**Calculated lattice parameter c, band gap, Young's modulus and volume per atom of crystals with the wurtzite structure**

I have now computed lattice parameter c, band gap, Young's modulus and volume per atom for 6 crystals with the wurtzite structure with vdW-DF-cx, running SIESTA, and the results are collected in the following table.

\begin{tabular}{lrrrr}
\hline
crystal & c (Å) & band gap (eV) & Young's modulus (GPa) & volume per atom (Å³) \\
\hline
BN & 4.2253 & 5.234 & 860.3 & 5.982 \\
ZnO & 5.2459 & 0.919 & 97.6 & 12.069 \\
GaN & 5.2317 & 1.812 & 266.2 & 11.666 \\
AlN & 5.0141 & 4.207 & 299.2 & 10.608 \\
SiC & 5.0854 & 2.232 & 437.6 & 10.564 \\
MgSe & 6.8565 & 2.688 & 38.6 & 27.049 \\
\hline
\end{tabular}

In this table the ranking by volume per atom is the ranking by Young's modulus in reverse. The Young's modulus drops steadily along BN 860.3 GPa, AlN 299.2 GPa, GaN 266.2 GPa, where one element is replaced by the next one down its group. I split the table: the mean Young's modulus is 475.2 GPa for the 3 crystals that contain nitrogen and 191.3 GPa for the remaining ones.